For this table we calculated the densities of states near the Fermi level of 9 crystals that contain tantalum, using LDA (VWN) as implemented in FLEUR. Before these calculations, the crystal structures had been relaxed with PBEsol. Mean atomic masses are taken from the formulas and are not part of the calculated output.

```
crystal     structure  mean atomic mass (u)  DOS within 0.2 eV of the Fermi level (states/eV per atom)
ZrTaSiGe         Pmm2                 93.22                                                      0.444
TiTa2VC4         P2/m                 63.59                                                      0.398
TiTaMo2          P4mm                105.18                                                      1.001
HfTa3CN3        Pm-3m                 96.92                                                      0.390
Ta2VC3          P-3m1                 74.81                                                      0.404
TaNbMo2          P2/m                116.44                                                      0.636
TaWMo2As4       P-6m2                107.05                                                      1.047
TaNbP2          P-6m2                 83.95                                                      0.184
SrTaSi2Sn2       Amm2                 93.69                                                      0.535
```

Looking at density of states near the Fermi level and mean atomic mass side by side, most crystals with a higher density of states near the Fermi level also show a higher mean atomic mass. The trend does not hold for ZrTaSiGe and HfTa3CN3. ZrTaSiGe has a higher density of states near the Fermi level than HfTa3CN3 (0.444 states/eV per atom and 0.390 states/eV per atom). Its mean atomic mass of 93.22 u is still lower than the 96.92 u of HfTa3CN3. The density of states near the Fermi level spans from 0.184 states/eV per atom for TaNbP2 up to 1.047 states/eV per atom for TaWMo2As4. Of the crystals in the table, 3 contain molybdenum. Their mean density of states near the Fermi level is 0.895 states/eV per atom, while the rest average 0.393 states/eV per atom. Keep in mind that these results say nothing about whether each crystal can be made. Some are known only from calculations.